## Net spin moment per atom and degree of spin polarisation near the Fermi level of crystals that contain titanium

This page collects calculated values of net spin moment per atom and degree of spin polarisation near the Fermi level for 8 crystals that contain titanium. All calculations were carried out in FLEUR with PBE. Structural relaxation was carried out beforehand with PBEsol, and the resulting structures were used without further change.

| crystal | structure | net moment per atom (μB) | degree of spin polarisation (%) |
|---|---|---|---|
| HfTiCrN3 | Imm2 | 0.33 | 18.8 |
| TiCuPt | half-Heusler | 0.26 | 12.3 |
| KTiPI | R3m | 0.25 | 96.0 |
| HfTi2CrN4 | Pmmm | 0.22 | 5.6 |
| Ti3Ru5 | Im-3m | 0.19 | 17.0 |
| TiVCN | P3m1 | 0.16 | 18.9 |
| TiNbCo4 | F-43m | 0.12 | 2.8 |
| TiFe2BiO6 | R3 | 0.01 | 19.9 |

Among the crystals listed, KTiPI has the highest degree of spin polarisation near the Fermi level, at 96.0 %, while TiNbCo4 has the lowest, at 2.8 %. No clear relation between the degree of spin polarisation near the Fermi level and the net spin moment per atom is apparent in this table. HfTiCrN3 and TiVCN have nearly the same degree of spin polarisation near the Fermi level (18.8 % and 18.9 %) but clearly different net spin moments per atom (0.33 μB and 0.16 μB).